# Results for crystals that contain antimony: mean nearest-neighbour distance and formation energy

Here we have 13 crystals that contain antimony. Their mean nearest-neighbour distance and formation energy were computed with PET-OMat-S, using UPET.

| crystal | mean nearest-neighbour distance (Å) | formation energy (eV/atom) |
|---|---|---|
| GaInSbN (Pm) | 2.19 | 0.0840 |
| AlInB2Sb4 (Cm) | 2.43 | 0.3721 |
| NiSb (zinc blende) | 2.46 | 0.1971 |
| CaFe4Sb12 (Im-3) | 2.61 | -0.1519 |
| Ga2InSb3 (I-4m2) | 2.73 | -0.1190 |
| GaGe2SbTe5 (Cm) | 2.74 | -0.0960 |
| AlSb (P4/mmm) | 2.77 | 0.2740 |
| MgAgSb (half-Heusler) | 2.84 | -0.2202 |
| AlSb (rock salt) | 2.87 | 0.0756 |
| Al2GaSb3 (P-3m1) | 2.88 | 0.0754 |
| HgSbSe2 (R-3m) | 2.95 | -0.1499 |
| Na2YBiSb (P4/nmm) | 3.00 | -0.2409 |
| NaSbTe2 (P4/mmm) | 3.11 | -0.3604 |

Of all entries, AlInB2Sb4 has the highest formation energy, at 0.3721 eV/atom, and NaSbTe2 the lowest, at -0.3604 eV/atom. If you compare crystals two at a time, the one with the larger mean nearest-neighbour distance mostly has the lower formation energy. Look at AlSb (rock salt) and CaFe4Sb12 to see that the rule is not strict: AlSb (rock salt) has a larger mean nearest-neighbour distance (2.87 Å against 2.61 Å), but a higher formation energy (0.0756 eV/atom against -0.1519 eV/atom). Compare MgAgSb and AlSb (rock salt): almost equal in mean nearest-neighbour distance (2.84 Å against 2.87 Å), but well apart in formation energy (-0.2202 eV/atom against 0.0756 eV/atom). Taking the 4 crystals that contain aluminium on their own gives a mean formation energy of 0.1993 eV/atom, against -0.1175 eV/atom for the others.